### Tabulated density of states near the Fermi level and Fermi velocity of crystals with the Heusler structure

The table below lists the density of states near the Fermi level and Fermi velocity of 6 crystals with the Heusler structure, as calculated with AM05 in Elk. The crystal structures used here had previously been relaxed with PBE.

| crystal | DOS within 0.2 eV of the Fermi level (states/eV per atom) | mean Fermi velocity (×10⁵ m/s) |
|---|---|---|
| VCo2Sn | 1.15 | 1.501 |
| Ni2RuGe | 1.37 | 1.636 |
| AlFe2Mo | 0.95 | 1.765 |
| AlFe2W | 0.85 | 1.839 |
| MnNi2Ge | 0.68 | 4.038 |
| AlNi2Ge | 0.34 | 7.090 |

At 7.090 ×10⁵ m/s, the Fermi velocity of AlNi2Ge is the highest in this set. That of VCo2Sn, at 1.501 ×10⁵ m/s, is the lowest. The Fermi velocity tends to decrease as the density of states near the Fermi level increases. Crystals whose density of states near the Fermi level is higher mostly show a lower Fermi velocity. The tendency is not followed by Ni2RuGe and VCo2Sn. Here Ni2RuGe has the higher density of states near the Fermi level, 1.37 states/eV per atom compared with 1.15 states/eV per atom, while its Fermi velocity of 1.636 ×10⁵ m/s is higher than the value of 1.501 ×10⁵ m/s for VCo2Sn.